Computed lattice parameter a, shear modulus, bulk modulus and density across crystals of space group P-4m2

For 7 crystals of space group P-4m2, the lattice parameter a, shear modulus, bulk modulus and density were calculated with MEAM using LAMMPS 22 Jul 2025. The results are given below.

| crystal | a (Å) | shear modulus (GPa) | bulk modulus (GPa) | density (g/cm³) |
|---|---|---|---|---|
| MnFe3CoNi3 | 3.571 | 64.26 | 175.7 | 8.22 |
| Mn2Co3Ni3 | 3.560 | 72.18 | 182.5 | 8.53 |
| MnFe2Co2Ni7 | 3.553 | 85.45 | 188.1 | 8.55 |
| CrFe2Co2Ni7 | 3.551 | 82.27 | 189.8 | 8.55 |
| MnCo4Ni3 | 3.543 | 79.89 | 190.8 | 8.70 |
| Fe2Co3Ni3 | 3.560 | 84.11 | 200.2 | 8.54 |
| FeCo4Ni3 | 3.552 | 84.72 | 202.6 | 8.70 |

The largest lattice parameter a in the table belongs to MnFe3CoNi3, at 3.571 Å. The smallest lattice parameter a belongs to MnCo4Ni3, at 3.543 Å. Where the density is higher, the lattice parameter a is usually smaller. FeCo4Ni3 and CrFe2Co2Ni7 run against this tendency: FeCo4Ni3 has the higher density (8.70 g/cm³ against 8.55 g/cm³), yet its lattice parameter a is larger (3.552 Å against 3.551 Å).